Calculated effective electron mass and band gap of crystals that contain nitrogen

For 7 crystals that contain nitrogen, the effective electron mass and band gap were calculated with mBJ using VASP and are given below. The crystal structures were relaxed beforehand with PBE. Unlike the other columns, the mean atomic mass comes directly from the formula, not from the calculations.

| crystal | electron mass (mₑ) | band gap (eV) | mean atomic mass (u) |
|---|---|---|---|
| ScAlGaN3 (Cmcm) | 0.76 | 2.8 | 31 |
| ZrSiN2O (Cc) | 2.53 | 4.2 | 33 |
| Be2InN2Cl (P-6m2) | 0.38 | 1.6 | 33 |
| SiGe3N4O2 (P1) | 0.43 | 4.8 | 33 |
| Zn2SiGeN4 (Pc) | 0.30 | 3.5 | 36 |
| YAlN2 (Ima2) | 0.35 | 2.7 | 36 |
| ScGa3In2N6 (Pm) | 0.24 | 1.7 | 47 |

The largest effective electron mass belongs to ZrSiN2O (2.53 mₑ), the smallest to ScGa3In2N6 (0.24 mₑ). In most cases, the effective electron mass is smaller where the mean atomic mass is higher. The trend does not hold for ZrSiN2O and ScAlGaN3. Although the mean atomic mass of ZrSiN2O is higher (33 u versus 31 u), its effective electron mass, 2.53 mₑ, is larger than that of ScAlGaN3, 0.76 mₑ.